## Maximum atomic spin moment and lattice parameter c of crystals of space group P2_1: calculated values

Calculations with PBEsol in the unnamed plane-wave code gave the maximum atomic spin moment and lattice parameter c shown below for 9 crystals of space group P2_1.

```
crystal   max. spin moment of an atom (μB)   c (Å)
FeMoSi2                                0.3  4.6795
CrCoSi2                                0.3  4.5186
CoRuSi2                                0.6  4.5667
CoRuSiGe                               0.7  4.6466
HfVO4                                  0.8  5.0391
NbMnSi2                                1.1  4.7717
MnReGe2                                1.8  4.8091
NbMnGe2                                2.2  4.9423
NbMnSn2                                3.0  5.3309
```

The series NbMnSi2 1.1 μB, NbMnGe2 2.2 μB, NbMnSn2 3.0 μB replaces one element by the next one down its group. The maximum atomic spin moment increases at every step. Crystals with a larger lattice parameter c mostly have a larger maximum atomic spin moment as well.

The tendency does not hold for HfVO4 and MnReGe2. Although HfVO4 has the larger lattice parameter c, 5.0391 Å against 4.8091 Å, its maximum atomic spin moment of 0.8 μB is smaller than the 1.8 μB of MnReGe2. Averaged over the 4 crystals that contain manganese, the maximum atomic spin moment is 2.0 μB. Over the remaining crystals it is 0.5 μB.